## Results for crystals of three elements: density of states near the Fermi level, mean nearest-neighbour distance and density

For 11 crystals of three elements, the density of states near the Fermi level, mean nearest-neighbour distance and density were calculated with PBE, using SIESTA 5.4.2, and are collected in the table below. Of the listed quantities, the mean atomic mass is the one that does not depend on the calculations, since the formula determines it.

```
crystal   structure  mean atomic mass (u)  DOS within 0.2 eV of the Fermi level (states/eV per atom)  mean nearest-neighbour distance (Å)  density (g/cm³)
LiRhF6          R-3                  28.0                                                       0.75                               1.9188            3.638
HfV4N5         Immm                  45.2                                                       0.69                               2.0556            7.855
Li3IrN        Pm-3m                  45.4                                                       0.84                               2.0821            6.630
CrMoN2         Pmm2                  44.0                                                       0.65                               2.0989            7.927
TiTa2N3       P-6m2                  75.3                                                       0.46                               2.2045           11.789
CoPtSi2        P2_1                  77.5                                                       0.41                               2.3753            9.973
YAl2Si2       P-3m1                  39.8                                                       0.33                               2.6056            3.272
FeNi2Sn3       Cmmm                  88.2                                                       0.67                               2.6108            8.286
Y2PCl3       P4/mmm                  52.5                                                       0.29                               2.6911            3.200
CaAlSi        P-6m2                  31.7                                                       0.35                               2.7130            2.352
Mg2AlTl       F-43m                  70.0                                                       0.41                               3.1196            4.973
```

The highest density belongs to TiTa2N3, at 11.789 g/cm³. The lowest density belongs to CaAlSi, at 2.352 g/cm³. The mean atomic mass mostly follows the density: crystals with a higher density generally show a higher mean atomic mass. Not every pair follows the tendency. CrMoN2 has the higher density (7.927 g/cm³, compared with 3.200 g/cm³ for Y2PCl3), yet its mean atomic mass is lower (44.0 u, compared with 52.5 u). For Y2PCl3 the lower density follows from the space its atoms occupy. Each atom has 27.252 Å³, while in CrMoN2 each has 9.215 Å³, and this outweighs the heavier atoms of Y2PCl3. The tendency is broken once more by HfV4N5 and Mg2AlTl. For HfV4N5 we find a density of 7.855 g/cm³, and for Mg2AlTl one of 4.973 g/cm³, so HfV4N5 has the higher density. Its mean atomic mass, however, is 45.2 u and therefore lower than the 70.0 u found for Mg2AlTl. The heavier atoms of Mg2AlTl do not make it denser than HfV4N5, because they take up more room: 23.370 Å³ per atom compared with 9.561 Å³.